## Shear modulus and elastic constant C33 for crystals that contain tungsten

The data set covers 13 crystals that contain tungsten. For each crystal it gives shear modulus and elastic constant C33, calculated with r2SCAN using the unnamed plane-wave code.

\begin{tabular}{lrrr}
\hline
crystal & structure & shear modulus (GPa) & C33 (GPa) \\
\hline
NbAlWC & P-6m2 & 130.59 & 340.40 \\
Ta3Al2W3 & R32 & 93.40 & 341.18 \\
Al5W & P6\_322 & 112.19 & 316.01 \\
ZrVWC2 & R3m & 143.07 & 462.54 \\
VWSi4 & P4/mmm & 183.26 & 514.03 \\
TaWSi2Ge2 & P4/mmm & 161.08 & 433.84 \\
WN & NiAs type & 119.72 & 499.16 \\
TaWSi2Ge2 & P4mm & 163.03 & 433.97 \\
Ni4W & I4/m & 106.02 & 346.16 \\
Ta2WN3 & P-6 & 146.60 & 616.86 \\
TaWGe & I4mm & 83.49 & 413.81 \\
HfNb2WN4 & P-6m2 & 182.12 & 605.96 \\
ZrAl6W & P4/mmm & 100.87 & 272.21 \\
\hline
\end{tabular}

The shear modulus ranges from 83.49 GPa for TaWGe to 183.26 GPa for VWSi4. A higher shear modulus tends to go with a higher elastic constant C33. Compare Al5W with TaWGe. The shear modulus of Al5W, 112.19 GPa, is higher than the 83.49 GPa of TaWGe. The elastic constant C33 of Al5W, 316.01 GPa, is lower than the 413.81 GPa of TaWGe. This goes against the tendency. The 3 crystals that contain silicon have a mean shear modulus of 169.12 GPa. The others have a mean of 121.81 GPa.

Whether all of these crystals can be made is not shown by these calculations. Some have never been made.